Listed here are 10 crystals that contain lead with their volume per atom and elastic constant C12. I obtained every value from SCAN calculations run in VASP.

| crystal | structure | volume per atom (Å³) | C12 (GPa) |
|---|---|---|---|
| PbTe | rock salt | 34.3 | 6.5 |
| CsPbCl3 | cubic perovskite | 35.8 | 8.8 |
| PbSe | rock salt | 29.1 | 15.2 |
| La3PbC | Pm-3m | 28.4 | 28.9 |
| Y3PbC | Pm-3m | 23.5 | 34.9 |
| SnPb3Te3Se | P4/mmm | 32.4 | 49.8 |
| Ba2ZrPbO6 | P4/mmm | 15.2 | 78.3 |
| Ba2TiPbO6 | Fm-3m | 14.3 | 90.2 |
| PbZrO3 | cubic perovskite | 14.3 | 93.6 |
| ZrAl2PbO6 | P4/mmm | 10.1 | 157.1 |

Where the volume per atom is larger, the elastic constant C12 tends to be lower. SnPb3Te3Se and La3PbC go against this: SnPb3Te3Se has the larger volume per atom of the two (32.4 Å³ against 28.4 Å³), yet its elastic constant C12 is higher (49.8 GPa against 28.9 GPa). Mean elastic constant C12: 104.8 GPa for the 4 crystals that contain oxygen, 24.0 GPa for the rest. At the top end of elastic constant C12 is ZrAl2PbO6 with 157.1 GPa. At the bottom end is PbTe with 6.5 GPa.